This table holds calculated density of states near the Fermi level and defect formation energy for 18 point defects in crystals that contain titanium. The method is PBEsol, the program GPAW.

```
crystal     crystal structure                                                      defect  DOS within 0.4 eV of the Fermi level (states/eV per atom)  defect formation energy (eV)
TiCu4As2P2             P4/mmm                                Ti vacancy, cell of 35 atoms                                                       0.40                          3.07
Ti2SiGe                  Pmmm                  Ti vacancy (site 2 of 2), cell of 31 atoms                                                       0.67                          1.88
TiTaAl4                  Imma                         Ti-on-Ta antisite, cell of 24 atoms                                                       0.48                         −0.70
Ti2SnB               P6_3/mmc                                Ti vacancy, cell of 31 atoms                                                       0.53                          5.49
Ti2Al12WMo             I4/mmm                                Ti vacancy, cell of 31 atoms                                                       0.40                          2.83
Ti3TaSi4                 Pmmm           Ti-on-Si antisite (site 1 of 2), cell of 32 atoms                                                       0.65                          0.63
TiCoNiSi6                P3m1                         Ni-on-Co antisite, cell of 36 atoms                                                       0.27                          0.31
ZrTi2N3                I4/mmm                         Ti-on-Zr antisite, cell of 30 atoms                                                       0.41                         −0.05
TiTaAlC                 P-3m1           Al-on-C antisite (next to 6 Ti), cell of 32 atoms                                                       0.39                          6.00
TiNb2Al9                 C2/m                            C interstitial, cell of 37 atoms                                                       0.23                          0.88
Hf3TiNbC5                 R3m                  Hf vacancy (site 3 of 3), cell of 29 atoms                                                       0.34                          9.38
TiAlNi2               Heusler                         Al-on-Ni antisite, cell of 32 atoms                                                       0.72                          0.96
Ti4Co7Ge6               Im-3m                                Ti vacancy, cell of 33 atoms                                                       0.63                          2.86
Ti2AlC               P6_3/mmc                         Ti-on-Al antisite, cell of 32 atoms                                                       0.53                          1.28
HfTi3CN                  Amm2                                Hf vacancy, cell of 23 atoms                                                       0.68                          4.77
HfTi3C2N2                Pmm2                   N vacancy (site 1 of 2), cell of 31 atoms                                                       0.29                          3.16
Ti2Si3Ge                   C2  Si vacancy (next to 2 Ge, 3 Si and 5 Ti), cell of 35 atoms                                                       0.46                          2.46
ZrTi3Si8                 C222           Si-on-Ti antisite (site 1 of 2), cell of 24 atoms                                                       0.39                          3.93
```

Across this table, density of states near the Fermi level and defect formation energy are not clearly related. The defect formation energy hardly differs between the Ti vacancy in Ti2Al12WMo (2.83 eV) and the Ti vacancy in Ti4Co7Ge6 (2.86 eV), while the density of states near the Fermi level does (0.40 states/eV per atom against 0.63 states/eV per atom).

The 3 crystals that contain hafnium have a mean defect formation energy of 5.77 eV, the others one of 2.12 eV. The defect formation energy is highest for the Hf vacancy in Hf3TiNbC5 and lowest for the Ti-on-Ta antisite in TiTaAl4, at 9.38 eV and −0.70 eV. Each defect is neutral, and its energy counts atoms as exchanged with the pure elements.